The values of maximum zone-centre phonon frequency without LO shift, maximum atomic spin moment, volume per atom and density shown here for 6 crystals that contain chromium come from r2SCAN+rVV10 calculations carried out in the unnamed plane-wave code.

| crystal | structure | max. phonon at Γ, no LO shift (cm⁻¹) | max. spin moment of an atom (μB) | volume per atom (Å³) | density (g/cm³) |
|---|---|---|---|---|---|
| CrF2 | P2_1/c | 522 | 3.09 | 12.787 | 3.896 |
| CrCl3 | R-3 | 376 | 2.70 | 22.091 | 2.976 |
| CrSBr | Pmmn | 361 | 2.78 | 22.205 | 4.087 |
| CrBr3 | R-3 | 305 | 2.85 | 26.460 | 4.577 |
| CrBr2 | C2/m | 272 | 3.55 | 26.655 | 4.398 |
| CrI3 | R-3 | 253 | 3.07 | 34.129 | 5.263 |

A higher density tends to go with a lower maximum zone-centre phonon frequency without LO shift, although not in every case. Comparing CrF2 and CrCl3 shows an exception. The density is higher for CrF2 (3.896 g/cm³) than for CrCl3 (2.976 g/cm³). The maximum zone-centre phonon frequency without LO shift, however, is higher for CrF2 (522 cm⁻¹) than for CrCl3 (376 cm⁻¹). The series CrCl3 2.976 g/cm³, CrBr3 4.577 g/cm³, CrI3 5.263 g/cm³ changes a single element down a group, and the density rises with each step.